### Crystals of four elements, calculated band gaps

Below are band gaps of 13 crystals of four elements. We calculated them with GPAW 26.7.0 at the PBE0@PBE level. All calculations start from structures relaxed with LDA. The mean atomic mass follows directly from each formula.

```json
[
  {"crystal": "CsKHI (P4mm)", "band gap (eV)": 4.698, "mean atomic mass (u)": 75.0},
  {"crystal": "SrHf2PbO6 (Amm2)", "band gap (eV)": 5.894, "mean atomic mass (u)": 74.8},
  {"crystal": "Ba3ZrHf2O9 (P4/mmm)", "band gap (eV)": 5.966, "mean atomic mass (u)": 66.9},
  {"crystal": "Pb3AsPO8 (R3m)", "band gap (eV)": 5.152, "mean atomic mass (u)": 65.8},
  {"crystal": "Ca4SiIBr3 (P-43m)", "band gap (eV)": 1.730, "mean atomic mass (u)": 61.7},
  {"crystal": "Ba2CaWO6 (I4/m)", "band gap (eV)": 5.475, "mean atomic mass (u)": 59.5},
  {"crystal": "K4IBrCl2 (P2/m)", "band gap (eV)": 6.013, "mean atomic mass (u)": 54.3},
  {"crystal": "Rb2TaNbO6 (P4/mmm)", "band gap (eV)": 4.137, "mean atomic mass (u)": 54.1},
  {"crystal": "ZrHf2Ge3O9 (P4/mmm)", "band gap (eV)": 3.474, "mean atomic mass (u)": 54.0},
  {"crystal": "K3TaSb2O9 (P-3m1)", "band gap (eV)": 4.119, "mean atomic mass (u)": 45.7},
  {"crystal": "HfSi4GeN8 (R3m)", "band gap (eV)": 3.590, "mean atomic mass (u)": 34.0},
  {"crystal": "ZnGa2SiO6 (I4/m)", "band gap (eV)": 2.884, "mean atomic mass (u)": 32.9},
  {"crystal": "CaZnSi2O6 (C2/c)", "band gap (eV)": 7.241, "mean atomic mass (u)": 25.8}
]
```

The table shows no clear link between band gap and mean atomic mass. The band gap ranges from 1.730 eV for Ca4SiIBr3 to 7.241 eV for CaZnSi2O6.